# Results for crystals with the cubic perovskite structure that contain fluorine: Debye temperature, elastic constant C11 and elastic constant C44

We calculate the Debye temperature, elastic constant C11 and elastic constant C44 of 7 crystals with the cubic perovskite structure that contain fluorine with PET-OMAD-S in UPET, and the table below gives the results.

\begin{tabular}{lrrr}
\hline
crystal & elastic Debye temperature (K) & C11 (GPa) & C44 (GPa) \\
\hline
KMgF3 & 541 & 137 & 44.0 \\
RbMgF3 & 456 & 125 & 47.7 \\
KZnF3 & 421 & 134 & 32.4 \\
NaZnF3 & 410 & 146 & 23.3 \\
RbZnF3 & 382 & 127 & 38.5 \\
CsCaF3 & 336 & 106 & 24.5 \\
CsCdF3 & 273 & 110 & 20.5 \\
\hline
\end{tabular}

Of all entries, KMgF3 shows the highest Debye temperature (541 K) and CsCdF3 the lowest Debye temperature (273 K). In most cases, a higher elastic constant C44 goes with a higher Debye temperature. RbMgF3 and KMgF3 go against this tendency: RbMgF3 has the higher elastic constant C44 (47.7 GPa against 44.0 GPa), yet its Debye temperature is lower, 456 K against 541 K. The series NaZnF3 410 K, KZnF3 421 K, RbZnF3 382 K replaces one element by the next one down the group, and the Debye temperature does not move steadily in one direction.